## Table of density of states near the Fermi level and Fermi velocity: crystals of two elements

Listed below are 14 crystals of two elements together with their density of states near the Fermi level and Fermi velocity. The values come from PBEsol+SOC calculations performed in FLEUR. All calculations start from structures relaxed with PBE. The mean atomic mass given in the table is derived from the composition alone.

\begin{tabular}{lrrr}
\hline
crystal & DOS within 0.2 eV of the Fermi level (states/eV per atom) & mean Fermi velocity (×10⁵ m/s) & mean atomic mass (u) \\
\hline
CdAg (WC type) & 0.32 & 12.45 & 110.14 \\
LaMg3 (Fm-3m) & 0.54 & 5.27 & 52.96 \\
WN (WC type) & 0.54 & 6.46 & 98.92 \\
ZnIn (WC type) & 0.39 & 12.51 & 90.10 \\
InCd (WC type) & 0.46 & 12.51 & 113.61 \\
CdPd (WC type) & 0.42 & 7.68 & 109.41 \\
Li3La (Fm-3m) & 1.22 & 1.90 & 39.93 \\
ScPd3 (Cu3Au type) & 0.66 & 3.61 & 91.05 \\
Ta2Ag (CdI2 type) & 0.78 & 4.61 & 156.59 \\
AgW2 (CdI2 type) & 0.71 & 4.13 & 158.52 \\
LaTe (rock salt) & 0.73 & 6.04 & 133.25 \\
TiZn3 (Cu3Au type) & 0.82 & 3.48 & 61.00 \\
WC (WC type) & 0.16 & 4.73 & 97.93 \\
IrSn2 (fluorite) & 0.46 & 6.71 & 143.21 \\
\hline
\end{tabular}

The densities of states near the Fermi level and Fermi velocities broadly run against each other: where the density of states near the Fermi level is higher, the Fermi velocity is mostly lower. A case that does not fit is the comparison of InCd (density of states near the Fermi level 0.46 states/eV per atom, Fermi velocity 12.51 ×10⁵ m/s) with WC (density of states near the Fermi level 0.16 states/eV per atom, Fermi velocity 4.73 ×10⁵ m/s), where the higher density of states near the Fermi level is accompanied by a higher Fermi velocity. The 3 crystals that contain cadmium have a mean Fermi velocity of 10.88 ×10⁵ m/s, compared with 5.40 ×10⁵ m/s for the others.